Crystals that contain carbon compared by mean nearest-neighbour distance and density of states near the Fermi level

The rows hold 7 crystals that contain carbon. Their mean nearest-neighbour distance and density of states near the Fermi level are calculated values, obtained with WC in SIESTA 5.4.2. Mean atomic mass comes from the formula alone, not from the calculations.

| crystal | structure | mean nearest-neighbour distance (Å) | DOS within 0.2 eV of the Fermi level (states/eV per atom) | mean atomic mass (u) |
|---|---|---|---|---|
| V2AlC | R-3m | 2.20 | 0.8 | 35.2 |
| TiAlWC | P6_3mc | 2.27 | 0.4 | 67.7 |
| Na6SeC | Pmmm | 2.61 | 0.3 | 28.6 |
| Na6TeC | Pmmm | 2.65 | 0.3 | 34.7 |
| Hf2InC | P6_3/mmc | 2.47 | 0.2 | 121.0 |
| Hf2TiC3 | I4/mmm | 2.21 | 0.1 | 73.5 |
| VCrB7C | Pm | 1.80 | 0.1 | 19.1 |

Compare V2AlC (mean nearest-neighbour distance 2.20 Å, density of states near the Fermi level 0.8 states/eV per atom) with Hf2TiC3 (mean nearest-neighbour distance 2.21 Å, density of states near the Fermi level 0.1 states/eV per atom). The mean nearest-neighbour distance is nearly equal, the density of states near the Fermi level is not. Here the mean nearest-neighbour distance of a crystal does not help to predict its density of states near the Fermi level.